A table of crystals of the CsCl type that contain aluminium with their volume per atom, heat capacity at 300 K and linear thermal expansion coefficient at 300 K

We consider 8 crystals of the CsCl type that contain aluminium. Their volume per atom, heat capacity at 300 K and linear thermal expansion coefficient at 300 K, given in the table, are results of PBEsol calculations carried out in Quantum ESPRESSO. The column of mean atomic masses is derived from the formulas and not from the calculations.

| crystal | volume per atom (Å³) | isobaric heat capacity at 300 K (J/(K·mol of atoms)) | mean atomic mass (u) | linear thermal expansion at 300 K (×10⁻⁶/K) |
|---|---|---|---|---|
| AlOs | 13.4 | 23 | 108.61 | 7.3 |
| AlRh | 13.1 | 23 | 64.95 | 8.7 |
| AlIr | 13.4 | 23 | 109.60 | 7.7 |
| AlRu | 13.2 | 23 | 64.03 | 7.9 |
| AlCo | 11.2 | 22 | 42.96 | 9.1 |
| ScAl | 18.7 | 23 | 35.97 | 12.9 |
| AlNi | 11.7 | 23 | 42.84 | 11.8 |
| YAl | 22.6 | 24 | 57.94 | 12.6 |

The linear thermal expansion coefficient at 300 K ranges from 7.3 ×10⁻⁶/K for AlOs to 12.9 ×10⁻⁶/K for ScAl. In most cases, the crystals whose linear thermal expansion coefficient at 300 K is larger are those whose mean atomic mass is lower. The tendency does not hold in every case. Compare AlRh and AlRu: the former has the larger linear thermal expansion coefficient at 300 K (8.7 ×10⁻⁶/K against 7.9 ×10⁻⁶/K), but its mean atomic mass is higher (64.95 u against 64.03 u).